Table of band gaps for crystals of space group Fm-3m

This table contains calculated values of the band gaps for 21 crystals of space group Fm-3m. The calculations were made with HSE03 in VASP 6.6.1. All structures had been relaxed with PBE before the values were calculated. The mean atomic mass column follows directly from the formula, not from the calculations.

```
crystal     mean atomic mass (u)  band gap (eV)
Cs3Sb                        130            1.0
Cs2AlCuBr6                    84            1.3
TaFePb2O6                     75            2.5
Cs2LaAgCl6                    73            4.9
Cs2RbLaCl6                    70            5.9
Cs2LiLuCl6                    66            6.5
Cs2NaLaCl6                    64            6.3
Ba2TiPbO6                     63            2.3
Cs2LiInCl6                    60            3.9
K3Sb                          60            1.2
Ba2HfTiO6                     60            3.6
Ba2ZrSnO6                     58            5.2
Cs2LiYCl6                     57            6.1
Cs2AlCuCl6                    57            2.3
Ba2TiSnO6                     54            3.9
Ba2ZrTiO6                     51            3.5
SrTi2PbO6                     49            3.0
BaSrTi2O6                     42            2.9
KNaZn2F6                      31            5.5
Li3As                         24            1.6
Mg2FeH6                       12            3.9
```

For these crystals, the mean atomic mass shows no clear dependence on the band gap.